Computed Poisson's ratio, Young's modulus, lattice parameter a and maximum zone-centre phonon frequency without LO shift for crystals of space group Imm2 that contain tin

Using PET-OMAD-S in UPET 0.3.1, we calculated the Poisson's ratio, Young's modulus, lattice parameter a and maximum zone-centre phonon frequency without LO shift of 13 crystals of space group Imm2 that contain tin, and the results are listed below.

| crystal | Poisson's ratio | Young's modulus (GPa) | a (Å) | max. phonon at Γ, no LO shift (cm⁻¹) |
|---|---|---|---|---|
| Si4Ge4SnC | 0.27 | 115.38 | 3.77 | 518.4 |
| Si3Ge4Sn2C | 0.35 | 71.66 | 3.83 | 499.8 |
| Si9Sn | 0.27 | 109.56 | 3.91 | 492.4 |
| Si3Ge2Sn | 0.28 | 92.32 | 4.00 | 456.8 |
| Si4GeSn | 0.28 | 97.65 | 3.99 | 456.6 |
| Si3GeSn2 | 0.29 | 80.46 | 4.11 | 432.5 |
| Ge4Sn2Pb3C | 0.31 | 56.03 | 4.18 | 399.1 |
| Si2Ge3Sn | 0.28 | 87.43 | 4.04 | 386.8 |
| SiSn8C | 0.36 | 45.21 | 4.26 | 384.8 |
| Si3Ge3Sn4 | 0.29 | 71.16 | 4.18 | 345.6 |
| SiGe3Sn2 | 0.28 | 73.67 | 4.18 | 343.1 |
| Si3Sn7 | 0.37 | 45.08 | 3.84 | 321.2 |
| GeSn2Pb2 | 0.33 | 38.28 | 4.59 | 194.6 |

Crystals with a higher Poisson's ratio tend to have a lower Young's modulus, though there are exceptions. Exceptions exist. Take Si3Ge4Sn2C: its Poisson's ratio, 0.35, is higher than that of Ge4Sn2Pb3C, 0.31. Yet its Young's modulus, 71.66 GPa, is higher than that of Ge4Sn2Pb3C, 56.03 GPa. Of the crystals listed, 10 contain germanium. Their mean Poisson's ratio is 0.30, while the others have a mean of 0.33.